# Crystals that contain barium: minimum direct gaps

Calculations with PBE, run in GPAW 26.7.0, supplied the minimum direct gaps of the 9 crystals that contain barium collected in the table below. The mean atomic mass listed in the table is not a result of the calculations. It follows directly from the chemical formula.

```
crystal     structure  minimum direct gap (eV)  mean atomic mass (u)
Ba6SiTeN2       P-6m2                      0.4                 100.8
BaCu2SnSe4       Ama2                      0.4                  87.4
Ba2Bi2O5       P2_1/c                      2.1                  85.8
Cs2BaPbCl6     P4/mmm                      2.8                  82.3
Ba2In2O5         Ima2                      0.9                  64.9
Ba2ZnTeO6       Fm-3m                      0.6                  56.4
BaCaSn2O6        P4mm                      1.0                  51.1
Ba3ZrTi2O9       Cmmm                      2.2                  49.5
Ba2MgB6O12        R-3                      5.6                  26.5
```

As a rule, crystals with a higher mean atomic mass here have a smaller minimum direct gap, though the pattern is not without exceptions. Not every crystal follows suit. Although Ba2Bi2O5 exceeds Ba2ZnTeO6 in mean atomic mass, with 85.8 u against 56.4 u, its minimum direct gap of 2.1 eV is larger than that of Ba2ZnTeO6, which is 0.6 eV.